# Minimum optical phonon frequency, Young's modulus and bulk modulus for crystals that contain sulfur

Calculations with PBE+D3(BJ) in the unnamed code supplied the minimum optical phonon frequency, Young's modulus and bulk modulus shown here for 9 crystals that contain sulfur.

```
crystal   structure  min. optical phonon at Γ (cm⁻¹)  Young's modulus (GPa)  bulk modulus (GPa)
In4Te3S3       P2/m                            -82.7                     45               35.14
In2SeS        P-6m2                             18.9                     38               28.27
Ga2SeS        P-6m2                             20.4                     50               32.51
ZrMoS4        P-6m2                             26.2                     61               51.53
NbW2MoS8       Pmm2                             29.9                    105               62.62
NbSnS4        P-3m1                             35.0                     72               43.26
P4S3O3           C2                             42.2                     30               21.04
SeS2             C2                             80.8                     29               18.45
Ti2CS2       I4/mmm                            145.5                    107               66.74
```

Across the table, Young's modulus mostly increases along with bulk modulus, so a higher bulk modulus tends to mean a higher Young's modulus. For In4Te3S3 (bulk modulus 35.14 GPa, Young's modulus 45 GPa) and Ga2SeS (bulk modulus 32.51 GPa, Young's modulus 50 GPa), the tendency fails: the higher bulk modulus belongs to In4Te3S3, yet its Young's modulus is lower.

Ti2CS2 has the highest Young's modulus in the table, at 107 GPa, and SeS2 the lowest, at 29 GPa. Crystals that contain selenium, 3 in all, reach a mean Young's modulus of 39 GPa. The remaining ones come to 70 GPa. In this table, a negative frequency stands for an imaginary one. Any such value shows the structure to be unstable as given.